# Minimum direct gap, maximum zone-centre phonon frequency without LO shift and minimum optical phonon frequency for a set of crystals that contain carbon

Calculations with HSE06, performed in the unnamed plane-wave code, provide the minimum direct gap, maximum zone-centre phonon frequency without LO shift and minimum optical phonon frequency of the 7 crystals that contain carbon gathered in the following table.

```json
[
  {"crystal": "YInCO", "structure": "P6_3mc", "minimum direct gap (eV)": 1.986, "max. phonon at Γ, no LO shift (cm⁻¹)": 587.13, "min. optical phonon at Γ (cm⁻¹)": 61.78},
  {"crystal": "Si6GeC5", "structure": "P31m", "minimum direct gap (eV)": 2.266, "max. phonon at Γ, no LO shift (cm⁻¹)": 828.19, "min. optical phonon at Γ (cm⁻¹)": 189.36},
  {"crystal": "Al4C3", "structure": "R-3m", "minimum direct gap (eV)": 2.898, "max. phonon at Γ, no LO shift (cm⁻¹)": 890.34, "min. optical phonon at Γ (cm⁻¹)": 177.81},
  {"crystal": "SrC2", "structure": "C2/m", "minimum direct gap (eV)": 3.994, "max. phonon at Γ, no LO shift (cm⁻¹)": 1953.40, "min. optical phonon at Γ (cm⁻¹)": 62.36},
  {"crystal": "MgSn3C4N8", "structure": "R-3m", "minimum direct gap (eV)": 2.744, "max. phonon at Γ, no LO shift (cm⁻¹)": 1965.24, "min. optical phonon at Γ (cm⁻¹)": -168.33},
  {"crystal": "CdCN2", "structure": "R-3m", "minimum direct gap (eV)": 3.675, "max. phonon at Γ, no LO shift (cm⁻¹)": 2056.08, "min. optical phonon at Γ (cm⁻¹)": 179.09},
  {"crystal": "CuBC4N4", "structure": "P-43m", "minimum direct gap (eV)": 4.951, "max. phonon at Γ, no LO shift (cm⁻¹)": 2369.42, "min. optical phonon at Γ (cm⁻¹)": 89.95}
]
```

Crystals with a higher maximum zone-centre phonon frequency without LO shift tend to have a larger minimum direct gap as well. An example of an exception is provided by MgSn3C4N8 and Al4C3. The maximum zone-centre phonon frequency without LO shift is higher for MgSn3C4N8 (1965.24 cm⁻¹) than for Al4C3 (890.34 cm⁻¹), but the minimum direct gap is smaller for MgSn3C4N8, at 2.744 eV against 2.898 eV. The table reports imaginary phonon frequencies as negative numbers. Wherever such a value appears, the structure is not stable in the form that was computed.